## Films that contain antimony: ionisation energy and electron affinity

Here are 13 films that contain antimony with their ionisation energy and electron affinity, all calculated with r2SCAN+D3(BJ) in VASP 6.6.1. The structures come from an earlier relaxation with r2SCAN, not with the method used here.

```
crystal,crystal structure,film,ionisation energy (eV),electron affinity (eV)
Na3Sb(110),Fm-3m,10.7 Å,3.4,2.682
AlGaSbAs(11-20),R3m,8.3 Å,5.1,4.019
In2SbAs(11-20),R3m,6.7 Å,5.0,4.406
BeSnSb2(110),I-42d,19.2 Å,4.7,4.551
Al3SbPN(010),Cm,5.4 Å,5.2,4.528
NaZnSb(100),P4/nmm,11.0 Å,3.7,3.480
GaInSbP(11-20),P3m1,4.2 Å,5.4,3.820
Al2GaSb2As(100),Imm2,6.4 Å,5.2,4.805
CsSbF6(11-20),R-3,11.3 Å,10.0,3.759
InBSb2(11-20),P3m1,6.1 Å,4.0,3.870
AlInSbP(11-20),R3m,4.3 Å,5.5,3.592
Al2SbP(11-20),P3m1,18.4 Å,4.8,3.828
Al5SbAs3P(010),Cm,8.1 Å,5.6,4.105
```

In this table, the ionisation energy does not follow the electron affinity in any clear way. Of the crystals in the table, 4 contain arsenic. Their mean electron affinity is 4.334 eV, against 3.790 eV for the others.